Computed extinction coefficient at 589 nm and refractive index at 193 nm across crystals that contain sulfur

For this screening we calculated the extinction coefficient at 589 nm and refractive index at 193 nm of 7 crystals that contain sulfur using TASK as implemented in VASP, and the results are collected in the table. We took structures that had already been relaxed with r2SCAN. The mean atomic mass listed for each crystal is fixed by its formula and is not an outcome of the calculations.

| crystal | structure | extinction coefficient at 589 nm | refractive index at 193 nm | mean atomic mass (u) |
|---|---|---|---|---|
| Ga2S3 | Cc | 0.000 | 2.6 | 47 |
| CuSiAsS | R3m | 0.391 | 2.3 | 50 |
| LaSO | Cmce | 0.000 | 2.3 | 62 |
| Cu2HgGeS4 | I-42m | 0.748 | 2.3 | 66 |
| TiPbS3 | cubic perovskite | 2.464 | 1.1 | 70 |
| Zn3Hg2TeS4 | R3m | 0.329 | 2.4 | 85 |
| Cu2HgGeTe2S2 | Fmm2 | 1.159 | 2.1 | 90 |

At the top of the range, the refractive index at 193 nm of Ga2S3 is highest, at 2.6. At the bottom sits TiPbS3, with 1.1. There is a general tendency for a higher extinction coefficient at 589 nm to come with a lower refractive index at 193 nm, with some exceptions. Compare Zn3Hg2TeS4 with LaSO: the extinction coefficient at 589 nm is higher for Zn3Hg2TeS4 (0.329 against 0.000), while the refractive index at 193 nm is higher (2.4 against 2.3).